All entries in the table below, the band gap, lattice parameter c and volume per atom of 6 crystals of space group P2/c, are results of calculations with rev-vdW-DF2 performed in CP2K.

| crystal | band gap (eV) | c (Å) | volume per atom (Å³) |
|---|---|---|---|
| SnCl4 | 1.859 | 6.2343 | 27.15 |
| ZrCl4 | 3.433 | 6.1915 | 27.14 |
| HfCl4 | 3.844 | 6.1464 | 26.60 |
| ZrHfSe4 | 0.323 | 6.5211 | 25.46 |
| TiCl4 | 2.323 | 5.9223 | 24.74 |
| HfF4 | 6.459 | 4.9350 | 11.84 |

The volume per atom is largest for SnCl4 (27.15 Å³) and smallest for HfF4 (11.84 Å³). Crystals with a larger lattice parameter c mostly show a larger volume per atom too, even if a few do not follow this pattern. The tendency breaks down for ZrHfSe4 and ZrCl4: ZrHfSe4 has the larger lattice parameter c of the two (6.5211 Å against 6.1915 Å), yet its volume per atom (25.46 Å³) is smaller than that of ZrCl4 (27.14 Å³). The 3 crystals that contain hafnium have a mean volume per atom of 21.30 Å³, the others one of 26.34 Å³. No simple group trend appears in TiCl4 24.74 Å³, ZrCl4 27.14 Å³, HfCl4 26.60 Å³: as one element moves down its group, the volume per atom does not change monotonically.